Calculated Poisson's ratio, mean nearest-neighbour distance, band gap and Debye temperature of crystals that contain oxygen

The table below lists the Poisson's ratio, mean nearest-neighbour distance, band gap and Debye temperature of 9 crystals that contain oxygen, all calculated with r2SCAN in the unnamed code.

```json
[
  {"crystal": "Al3InO6", "structure": "R-3", "Poisson's ratio": 0.2531, "mean nearest-neighbour distance (Å)": 1.8877, "band gap (eV)": 4.56, "elastic Debye temperature (K)": 748.0},
  {"crystal": "Lu2MgHfO6", "structure": "R3", "Poisson's ratio": 0.2835, "mean nearest-neighbour distance (Å)": 2.0810, "band gap (eV)": 5.17, "elastic Debye temperature (K)": 427.1},
  {"crystal": "YScO3", "structure": "Pnma", "Poisson's ratio": 0.2851, "mean nearest-neighbour distance (Å)": 2.1165, "band gap (eV)": 5.06, "elastic Debye temperature (K)": 613.4},
  {"crystal": "SrMnTeO6", "structure": "P312", "Poisson's ratio": 0.2901, "mean nearest-neighbour distance (Å)": 1.9759, "band gap (eV)": 2.30, "elastic Debye temperature (K)": 456.5},
  {"crystal": "SiGePb2O8", "structure": "Cmm2", "Poisson's ratio": 0.3035, "mean nearest-neighbour distance (Å)": 1.8873, "band gap (eV)": 0.28, "elastic Debye temperature (K)": 490.3},
  {"crystal": "HfO2", "structure": "Pa-3", "Poisson's ratio": 0.3082, "mean nearest-neighbour distance (Å)": 2.1065, "band gap (eV)": 4.41, "elastic Debye temperature (K)": 491.3},
  {"crystal": "IrO2", "structure": "I4_1/amd", "Poisson's ratio": 0.3307, "mean nearest-neighbour distance (Å)": 1.9771, "band gap (eV)": 0.00, "elastic Debye temperature (K)": 410.3},
  {"crystal": "Mn2ZnO6", "structure": "P-31m", "Poisson's ratio": 0.3342, "mean nearest-neighbour distance (Å)": 1.8778, "band gap (eV)": 0.00, "elastic Debye temperature (K)": 538.5},
  {"crystal": "TiSnO4", "structure": "I-4m2", "Poisson's ratio": 0.3742, "mean nearest-neighbour distance (Å)": 1.9855, "band gap (eV)": 2.77, "elastic Debye temperature (K)": 459.5}
]
```

Of the crystals in the table, TiSnO4 has the highest Poisson's ratio, at 0.3742, and Al3InO6 has the lowest, at 0.2531. In most cases, a crystal whose band gap is larger has a lower Poisson's ratio. Compared with SrMnTeO6, HfO2 has the larger band gap (4.41 eV against 2.30 eV), yet its Poisson's ratio of 0.3082 is higher than the 0.2901 of SrMnTeO6.